Crystals that contain strontium compared by density, mean nearest-neighbour distance and band gap

With revPBE in GPAW 26.7.0, we calculate the density, mean nearest-neighbour distance and band gap of 10 crystals that contain strontium and list them below.

```
crystal           structure  density (g/cm³)  mean nearest-neighbour distance (Å)  band gap (eV)
SrF2               fluorite              4.0                                 2.57            6.8
SrCaCd2             Heusler              4.5                                 3.48            0.0
SrCd              CsCl type              4.7                                 3.58            0.0
SrTiO3     cubic perovskite              4.9                                 2.15            1.8
SrZrO3     cubic perovskite              5.1                                 2.27            3.3
BaSrTi2O6             Fm-3m              5.3                                 2.17            1.8
SrCaSn2O6             Fm-3m              5.5                                 2.22            1.1
SrSnO3     cubic perovskite              6.0                                 2.24            0.9
Sr2TiPbO6             Fm-3m              6.2                                 2.18            1.6
SrHfAl2O6            P4/mmm              6.6                                 2.01            2.2
```

Where the density is higher, the mean nearest-neighbour distance tends to be smaller. Compare SrSnO3 and SrTiO3. The density of SrSnO3 is higher, 6.0 g/cm³ against 4.9 g/cm³, but its mean nearest-neighbour distance is larger: 2.24 Å against 2.15 Å. SrCd has the largest mean nearest-neighbour distance in the table, 3.58 Å, and SrHfAl2O6 has the smallest mean nearest-neighbour distance, 2.01 Å.